**Computed maximum atomic spin moment and formation energy of crystals of three elements**

The following table holds the maximum atomic spin moment and formation energy of 13 crystals of three elements. Each value was obtained from a PBE calculation in VASP.

| crystal | structure | max. spin moment of an atom (μB) | formation energy (eV/atom) |
|---|---|---|---|
| Fe8Co7Pd | P4/mmm | 2.90 | −0.05 |
| NdMn6Ge6 | P6/mmm | 2.79 | −0.28 |
| Lu3Fe13C2 | P6/mmm | 2.34 | −0.12 |
| Co3RuN | C2 | 1.51 | 0.31 |
| Ta3Cr2C | P4_132 | 0.00 | −0.09 |
| Ni21Sb2C6 | Fm-3m | 0.00 | 0.10 |
| La7Ni4B9 | C2/m | 0.00 | −0.09 |
| Zr4NiMo | F-43m | 0.00 | −0.20 |
| Zn13Fe4Si4 | F-43m | 0.00 | −0.09 |
| AlGa4Ni | I4/mcm | 0.00 | −0.21 |
| BaNi2As4 | Fddd | 0.00 | −0.50 |
| TaCo2Ge2 | Pbcm | 0.00 | −0.22 |
| Hf2VSb3 | Cmcm | 0.00 | −0.37 |

Within this set, knowing the formation energy of a crystal says little about its maximum atomic spin moment. Of the crystals in the table, 3 contain cobalt. Their formation energy averages 0.01 eV/atom, against −0.18 eV/atom for the others.